## The volume per atom and density of crystals of three elements from calculation

We calculated the volume per atom and density of 10 crystals of three elements with PBE in VASP. The table collects the results. The mean atomic mass follows from the formula and is not a calculated result.

| crystal | structure | mean atomic mass (u) | volume per atom (Å³) | density (g/cm³) |
|---|---|---|---|---|
| PtReB | P4/nmm | 130.70 | 13.0 | 16.64 |
| Zr2AlN3 | P6/mmm | 41.91 | 13.6 | 5.12 |
| Li2SiS3 | P6/mmm | 23.02 | 17.4 | 2.20 |
| TaTlO2 | P6/mmm | 104.33 | 18.0 | 9.61 |
| AlCl2F | P6/mmm | 29.22 | 20.6 | 2.36 |
| Hf3RuGe | Pm-3m | 141.83 | 23.0 | 10.25 |
| Ga3InAs4 | Pmm2 | 77.96 | 25.2 | 5.14 |
| LaScF2 | Fd-3m | 55.47 | 25.4 | 3.63 |
| Mg4CdS3 | P-43m | 38.23 | 25.8 | 2.46 |
| Pb4TeSe3 | Pm-3m | 149.16 | 31.5 | 7.86 |

A higher density mostly goes with a higher mean atomic mass. Compared with Pb4TeSe3, PtReB has the higher density (16.64 g/cm³ against 7.86 g/cm³), yet its mean atomic mass is lower, at 130.70 u against 149.16 u. Since density is mean atomic mass over volume per atom, the larger volume per atom of Pb4TeSe3 (31.5 Å³, compared with 13.0 Å³ for PtReB) outweighs its heavier atoms and makes it less dense.